Calculated Fermi velocity and density of states near the Fermi level for crystals with the rock-salt structure

We calculate the Fermi velocity and density of states near the Fermi level of 6 crystals with the rock-salt structure with LDA in Quantum ESPRESSO and collect the values in the table below. All structures were relaxed with r2SCAN before these calculations. Unlike the other columns, the mean atomic mass follows directly from the formula.

```
crystal  mean atomic mass (u)  mean Fermi velocity (×10⁵ m/s)  DOS within 0.2 eV of the Fermi level (states/eV per atom)
NiSi                     43.4                           8.135                                                        0.6
ScS                      38.5                           7.104                                                        0.5
ZnS                      48.7                           3.751                                                        0.3
FeO                      35.9                           3.103                                                        0.7
CoO                      37.5                           1.347                                                        1.9
KS                       35.6                           1.144                                                        3.5
```

KS has the highest density of states near the Fermi level in the table, 3.5 states/eV per atom, and ZnS the lowest, 0.3 states/eV per atom. The density of states near the Fermi level and the mean atomic mass largely move in opposite directions. NiSi and ScS go against this tendency: NiSi has the higher density of states near the Fermi level (0.6 states/eV per atom against 0.5 states/eV per atom), yet its mean atomic mass is higher (43.4 u against 38.5 u).